Computed Poisson's ratio, density, shear modulus and Debye temperature for crystals that contain niobium

For 12 crystals that contain niobium, the table gives the Poisson's ratio, density, shear modulus and Debye temperature. The calculations used MACE-MPA-0+D3(BJ) as implemented in MACE 0.3.16.

| crystal | structure | Poisson's ratio | density (g/cm³) | shear modulus (GPa) | elastic Debye temperature (K) |
|---|---|---|---|---|---|
| TaNbP2 | Imm2 | 0.28 | 9.27 | 134.47 | 511.90 |
| TaNbAl2O8 | Cm | 0.31 | 5.23 | 73.60 | 544.89 |
| RbLiNb2O6 | R3 | 0.27 | 3.86 | 20.86 | 304.80 |
| La2TaNbO8 | P2 | 0.32 | 6.81 | 57.79 | 404.68 |
| TaNbAl2O8 | P2 | 0.30 | 6.17 | 88.99 | 582.08 |
| NbBiO4 | P2/c | 0.33 | 7.60 | 53.60 | 374.16 |
| NbN | I4_1md | 0.30 | 8.23 | 179.21 | 702.78 |
| LaNbSi2O8 | I-4m2 | 0.35 | 4.78 | 59.29 | 514.10 |
| Li3NbTe3Se | R3m | 0.31 | 3.78 | 6.70 | 140.22 |
| TaNbB2O8 | I-4m2 | 0.27 | 6.52 | 141.08 | 740.95 |
| NbCuO3 | Cc | 0.39 | 5.98 | 39.77 | 386.10 |
| Li2NbVO6 | R-3 | 0.25 | 4.17 | 88.88 | 705.73 |

The highest shear modulus in the table is that of NbN, 179.21 GPa. The lowest is that of Li3NbTe3Se, 6.70 GPa. The shear modulus and the Debye temperature tend to rise together. Compare TaNbP2 and TaNbAl2O8 (Cm). The shear modulus is 134.47 GPa for TaNbP2 and 73.60 GPa for TaNbAl2O8 (Cm). The Debye temperature of TaNbP2, 511.90 K, is nevertheless lower than that of TaNbAl2O8 (Cm), 544.89 K. The 3 crystals that contain lithium have a mean shear modulus of 38.81 GPa. The others have a mean of 91.98 GPa.